**On the defect formation energy and gap between filled and empty levels of point defects in crystals that contain indium**

Calculations with r2SCAN+D3(BJ)-ATM in the unnamed plane-wave code yield the defect formation energy and gap between filled and empty levels for 11 point defects in crystals that contain indium. These values make up the table.

<table>
<tr><th>crystal</th><th>crystal structure</th><th>defect</th><th>defect formation energy (eV)</th><th>gap between filled and empty levels (eV)</th></tr>
<tr><td>Sc2GaInO6</td><td>Cm</td><td>Ga-on-Sc antisite (site 2 of 2), cell of 30 atoms</td><td>4.493</td><td>3.6</td></tr>
<tr><td>Ga3InSeS3</td><td>P3m1</td><td>In-on-Ga antisite (site 1 of 3), cell of 32 atoms</td><td>0.189</td><td>1.6</td></tr>
<tr><td>Ga4In2SeS5</td><td>–</td><td>S vacancy (site 1 of 5), sheet, cell of 35 atoms</td><td>3.631</td><td>1.0</td></tr>
<tr><td>InHO2</td><td>Pmn2_1</td><td>F interstitial, cell of 33 atoms</td><td>1.046</td><td>0.8</td></tr>
<tr><td>In5AgSe4S4</td><td>P-42m</td><td>S-on-Se antisite, cell of 28 atoms</td><td>−0.181</td><td>0.7</td></tr>
<tr><td>Al2In2AsP3</td><td>Amm2</td><td>As-on-Al antisite (next to 4 P), cell of 32 atoms</td><td>2.959</td><td>0.5</td></tr>
<tr><td>Ga3InSb4</td><td>Amm2</td><td>Sb vacancy (next to 4 Ga), cell of 31 atoms</td><td>3.530</td><td>0.0</td></tr>
<tr><td>In2O3</td><td>R-3c</td><td>H interstitial, cell of 41 atoms</td><td>1.005</td><td>0.0</td></tr>
<tr><td>AlIn3P4</td><td>P-43m</td><td>Li interstitial, cell of 33 atoms</td><td>0.505</td><td>0.0</td></tr>
<tr><td>GaIn5Sb2P4</td><td>C222</td><td>In-on-P antisite, cell of 24 atoms</td><td>2.148</td><td>0.0</td></tr>
<tr><td>Al3Ga2InN6</td><td>Pm</td><td>Ga interstitial, cell of 25 atoms</td><td>8.343</td><td>0.0</td></tr>
</table>

Within this set, knowing the gap between filled and empty levels of a crystal says little about its defect formation energy. For the 6 crystals that contain gallium, the mean defect formation energy is 3.722 eV. It is 1.067 eV for all other crystals. At 8.343 eV, the defect formation energy of the Ga interstitial in Al3Ga2InN6 is the highest in the table. At the other end stands the S-on-Se antisite in In5AgSe4S4, with −0.181 eV.